### Crystals of space group Pm-3m and their minimum direct gap and effective electron mass

This table collects calculated minimum direct gap and effective electron mass for 8 crystals of space group Pm-3m, obtained with GLLB-SC as implemented in GPAW. Geometries come from an earlier relaxation with PBEsol. No calculation is needed for the mean atomic mass, which is determined by the formula.

```
crystal,minimum direct gap (eV),electron mass (mₑ),mean atomic mass (u)
Mg3H3N,6.7,0.49,13
Mg3AsH3,4.8,0.32,22
Ca3PN,2.4,0.36,33
Ca3AsN,2.2,0.33,42
K3BrO,4.4,0.48,43
Ca3SbN,1.6,0.25,51
K3AuO,3.0,0.53,66
Ca3BiN,1.6,0.23,69
```

At 0.53 mₑ, the effective electron mass of K3AuO is the largest in the table, while Ca3BiN has the smallest, 0.23 mₑ. There is a tendency for the effective electron mass to be larger where the minimum direct gap is larger. One case against the tendency: Mg3AsH3, with a larger minimum direct gap than Ca3PN (4.8 eV against 2.4 eV), has an effective electron mass of 0.32 mₑ, which is smaller than the 0.36 mₑ of Ca3PN. Down one group of the periodic table, with all else unchanged, the effective electron mass decreases at every step: Ca3PN 0.36 mₑ, Ca3AsN 0.33 mₑ, Ca3SbN 0.25 mₑ, Ca3BiN 0.23 mₑ. A mean effective electron mass of 0.29 mₑ holds for the 4 crystals that contain calcium, against 0.46 mₑ for all others.